For 12 point defects in crystals that contain tin, the distance to the site's neighbours and change in volume per atom were calculated with PET-OMat-S in UPET and collected in the table below.

| crystal | crystal structure | defect | mean distance to neighbours (Å) | change in volume (%) |
|---|---|---|---|---|
| MgSnO3 | R-3 | 12.5% Al | 1.9829 | -1.62 |
| Cu2ZnSnS4 | I-4 | B-doped, cell of 32 atoms | 1.9854 | -5.06 |
| Si4Ge5Sn | Cm | C-doped, cell of 30 atoms | 2.0760 | -4.47 |
| GeSn3C2 | P6_3mc | 5.56% Ga | 2.1409 | -2.21 |
| Cd2SnO4 | Pbam | Cu-doped, cell of 28 atoms | 2.2681 | -1.21 |
| Si3Sn | P-4m2 | 10% In | 2.5696 | 0.07 |
| Sn | diamond | 3.12% Fe | 2.5999 | -2.01 |
| VCo2Sn | Heusler | Mn-doped, cell of 32 atoms | 2.6439 | -0.01 |
| SnS2 | I4_1/amd | Lu-doped, cell of 24 atoms | 2.7010 | 1.88 |
| GeSn | Pmma | 6.25% In | 2.7366 | -0.15 |
| AuSn | NiAs type | Zr-doped, cell of 32 atoms | 2.8524 | 0.09 |
| KSn2Cl5 | I4/mcm | 12.5% In | 2.8870 | 5.70 |

The table showed a tendency for crystals of larger distance to the site's neighbours to have a larger change in volume per atom. Not every crystal followed this tendency. C-doped Si4Ge5Sn, with a distance to the site's neighbours of 2.0760 Å, had a larger distance to the site's neighbours than MgSnO3 with 12.5% Al (1.9829 Å), yet its change in volume per atom of -4.47 % was smaller than the -1.62 % of MgSnO3 with 12.5% Al. Of the crystals listed, KSn2Cl5 with 12.5% In had the largest change in volume per atom, 5.70 %, and B-doped Cu2ZnSnS4 had the smallest change in volume per atom, -5.06 %.